## Table of density of states near the Fermi level, defect formation energy and outward shift of the neighbours for selenium vacancies

Each row gives density of states near the Fermi level, defect formation energy and outward shift of the neighbours for one of 9 selenium vacancies. The numbers were calculated with PBE+D3(BJ), using VASP 6.6.1.

```
crystal	crystal structure	defect	DOS within 0.4 eV of the Fermi level (states/eV per atom)	defect formation energy (eV)	mean outward shift of neighbours (Å)
TaSnSe4	P2/m	Se vacancy (next to 1 Sn and 2 Ta), cell of 23 atoms	0.355	1.750	0.354
Pt3Se5S	P3m1	Se vacancy (site 1 of 5), cell of 35 atoms	0.275	2.034	0.016
Pt4Te2Se3S3	Pm	Se vacancy (site 2 of 3), cell of 23 atoms	0.317	1.908	-0.016
VWMo2Se8	P-6m2	Se vacancy (site 2 of 4), cell of 35 atoms	0.215	1.741	0.423
Ta2Mo2Se3S5	Pm	Se vacancy (site 1 of 3), cell of 23 atoms	0.469	2.825	-0.058
ZrTeSe	P-6m2	Se vacancy, cell of 23 atoms	0.485	2.063	0.296
Ta2W2Se3S5	Cm	Se vacancy (site 3 of 3), cell of 23 atoms	0.386	2.752	-0.144
TaVSe4	P-6m2	Se vacancy (next to 3 V), cell of 23 atoms	0.617	2.091	0.272
LiTi3Se6	P-3m1	Se vacancy (site 1 of 3), cell of 29 atoms	0.523	2.991	0.285
```

A higher density of states near the Fermi level mostly goes with a higher defect formation energy here. The Se vacancy in TaSnSe4 breaks the pattern when set beside the Se vacancy in Pt3Se5S. Its density of states near the Fermi level is higher (0.355 states/eV per atom against 0.275 states/eV per atom). Its defect formation energy, however, is lower (1.750 eV against 2.034 eV).

Another exception is the Se vacancy in ZrTeSe compared with the Se vacancy in Ta2W2Se3S5. The higher density of states near the Fermi level belongs to the Se vacancy in ZrTeSe, with 0.485 states/eV per atom versus 0.386 states/eV per atom for the Se vacancy in Ta2W2Se3S5. The defect formation energy of the Se vacancy in ZrTeSe is still lower, at 2.063 eV versus 2.752 eV for the Se vacancy in Ta2W2Se3S5. Of all entries, the Se vacancy in LiTi3Se6 has the highest defect formation energy, 2.991 eV. The Se vacancy in VWMo2Se8 has the lowest one, 1.741 eV.

Defect energies are given for atoms exchanged with the pure elements. The defects themselves are neutral.